The table below lists 7 point defects in crystals that contain nitrogen together with their change in volume per atom and substitution energy, all of which were calculated with MACE-MPA-0 in MACE 0.3.16.

| crystal | crystal structure | defect | change in volume (%) | substitution energy (eV) |
|---|---|---|---|---|
| Ga5InN6 | R3 | Si-doped, cell of 24 atoms | −1.9 | −1.1 |
| Ga2InN3 | P6_3mc | Ti-doped, cell of 36 atoms | −1.5 | −3.2 |
| InBSbN | R3m | C-doped, cell of 28 atoms | −0.1 | 1.4 |
| Al5InN6 | P3m1 | C-doped, cell of 48 atoms | 0.4 | 2.9 |
| In3AsPN | P3m1 | C-doped, cell of 24 atoms | 0.4 | 1.5 |
| Zr4C3N | R-3m | B-doped, cell of 32 atoms | 1.2 | 2.9 |
| AlGa2In3N6 | Cm | Hg-doped, cell of 36 atoms | 2.9 | 3.9 |

Hg-doped AlGa2In3N6 stands out with a substitution energy of 3.9 eV, the highest in the table, while the substitution energy of Ti-doped Ga2InN3, at −3.2 eV, is the lowest. If we order the crystals by substitution energy, we see that those with a higher substitution energy mostly also have a larger change in volume per atom, though not in every case. Si-doped Ga5InN6 and Ti-doped Ga2InN3 run against this tendency. Si-doped Ga5InN6 has the higher substitution energy (−1.1 eV against −3.2 eV), while its change in volume per atom of −1.9 % is smaller than the −1.5 % of Ti-doped Ga2InN3. A mean substitution energy of −0.1 eV is found for the 3 crystals that contain gallium, against 2.2 eV for all the rest.

The defect energies refer to neutral defects, with atoms exchanged with the pure elements.